# A survey of crystals that contain sodium by calculated band gap on the k-point mesh and net spin moment per atom

The table below collects the calculated band gap on the k-point mesh and net spin moment per atom of 9 crystals that contain sodium, obtained with PBE+U in VASP 6.6.1. Zero stands for any gap under 0.1 eV. Calculations of this kind do not show whether all of these crystals can be made, and some of them exist only on paper.

| crystal | structure | gap on the k-point mesh (eV) | net moment per atom (μB) |
|---|---|---|---|
| Na16Eu6C | Im-3m | 0.0 | 1.9 |
| Na6V2MnF18 | P1 | 1.9 | 0.2 |
| NaCrSiO4 | P2_13 | 1.9 | 0.4 |
| Na11Li3Mn2O9 | P3 | 0.9 | 0.4 |
| Na4MnCu3F12 | Im-3m | 0.0 | 0.1 |
| Na10EuPb12 | I-43m | 0.5 | 0.3 |
| NaFeMo2O8 | C2/c | 2.6 | 0.4 |
| NaV2TlO6 | C2/c | 2.8 | 0.0 |
| NaHf2FeF11 | C2/m | 4.4 | 0.3 |

In this table the net spin moment per atom and the band gap on the k-point mesh show no clear relation. Of the crystals listed, Na16Eu6C has the largest net spin moment per atom, 1.9 μB, and NaV2TlO6 the smallest, 0.0 μB.